The 9 crystals of two elements in the table below were treated with SCAN in GPAW 26.7.0, and their calculated minimum direct gap and volume per atom are listed.

```
crystal    structure  minimum direct gap (eV)  volume per atom (Å³)
MgTe     zinc blende                     3.06                  33.6
AlP         wurtzite                     2.92                  20.5
KI         rock salt                     4.59                  43.9
AlAs        wurtzite                     2.23                  22.9
CsCl       rock salt                     5.49                  42.0
BeSe       rock salt                     3.57                  14.8
LiCl        wurtzite                     6.61                  20.4
PbTe       NiAs type                     0.24                  34.7
RbN3          P4/mmm                     4.26                  19.1
```

The largest volume per atom in the table is that of KI (43.9 Å³), and the smallest is that of BeSe (14.8 Å³). For the crystals in the table, the volume per atom and the minimum direct gap appear to be unrelated. AlP and LiCl have almost the same volume per atom (20.5 Å³ and 20.4 Å³) but clearly different values of the minimum direct gap (2.92 eV and 6.61 eV).